Below are 8 crystals that contain iodine with their net spin moment per atom and density. The values come from PBE calculations run in VASP.

| crystal | net moment per atom (μB) | density (g/cm³) |
|---|---|---|
| MnCoPI (P3m1) | 1.1 | 5.8 |
| MnSbSe2I (C2/m) | 1.0 | 5.5 |
| Fe2SeI2O (P4mm) | 0.7 | 5.6 |
| Cs2Ni2I3Cl3 (Cm) | 0.4 | 4.1 |
| Cs2MnPtI6 (P-3m1) | 0.3 | 5.1 |
| Cs2MnNiI6 (P-3m1) | 0.3 | 4.6 |
| Cs2MnCoI6 (P-3m1) | 0.2 | 4.6 |
| ScV2IN2 (P-6m2) | 0.1 | 5.9 |

The density does not follow the net spin moment per atom in any consistent way here. The mean density is 4.6 g/cm³ for the 4 crystals that contain caesium and 5.7 g/cm³ for all others. These results say nothing about whether each crystal can actually be made. Some are known only from calculations.